Calculated minimum direct gaps for crystals of two elements

The table gives minimum direct gaps of 9 crystals of two elements. These are calculated values, obtained with MS2 in VASP. The input structures had already been relaxed using PBE+D3(BJ). Unlike the other columns, mean atomic mass is not a calculated value. It is set by the formula.

\begin{tabular}{lrr}
\hline
crystal & mean atomic mass (u) & minimum direct gap (eV) \\
\hline
SiP (Cmc2\_1) & 29.5 & 1.51 \\
GeF2 (Pnma) & 36.9 & 4.58 \\
ZrS2 (CdI2 type) & 51.8 & 1.67 \\
InS (R3m) & 73.4 & 1.11 \\
WS2 (P6\_3/mmc) & 82.7 & 1.90 \\
ZrSe2 (CdI2 type) & 83.1 & 1.15 \\
RuSe2 (Pa-3) & 86.3 & 0.67 \\
InSe (R3m) & 96.9 & 0.64 \\
InTe (R3m) & 121.2 & 0.47 \\
\hline
\end{tabular}

Sorting by mean atomic mass roughly reverses the order by minimum direct gap. A higher mean atomic mass mostly means a smaller minimum direct gap. An exception: WS2 has a higher mean atomic mass than SiP (82.7 u, 29.5 u), but a larger minimum direct gap (1.90 eV, 1.51 eV). The minimum direct gap ranges from 0.47 eV for InTe to 4.58 eV for GeF2. For crystals that contain indium (3 of them), the average minimum direct gap is 0.74 eV. For the others it is 1.91 eV. Moving down the group in InS 1.11 eV, InSe 0.64 eV, InTe 0.47 eV, the minimum direct gap decreases every time.